The table below lists the energy above the bulk and band gap of 9 single layers that contain iodine. I calculated all values with PBE+D3(BJ) in Quantum ESPRESSO 7.5.

| crystal | energy above the bulk (J/m²) | band gap (eV) |
|---|---|---|
| MgSnI2O2 | 0.40 | 0.000 |
| Hg3AsSe4I | 0.39 | 1.777 |
| BiIO | 0.31 | 1.600 |
| LaCI | 0.25 | 0.000 |
| LiInI2Br2 | 0.22 | 1.713 |
| MgIBr | 0.21 | 3.555 |
| CdPbI4 | 0.21 | 2.278 |
| BiI3 | 0.21 | 2.565 |
| SnPb3I8 | 0.20 | 2.226 |

- The energies above the bulk range from 0.20 J/m² for SnPb3I8 up to 0.40 J/m² for MgSnI2O2.
- As a rule of thumb, the energy above the bulk and the band gap pull in opposite directions here: where the energy above the bulk is higher, the band gap tends to be smaller.
- The rule does not hold for Hg3AsSe4I compared with LaCI. Its energy above the bulk is higher (0.39 J/m² versus 0.25 J/m²), but its band gap is larger (1.777 eV versus 0.000 eV).
- Likewise, MgIBr has a higher energy above the bulk than SnPb3I8 (0.21 J/m² and 0.20 J/m²), while the band gap of MgIBr, 3.555 eV, is larger than the 2.226 eV of SnPb3I8.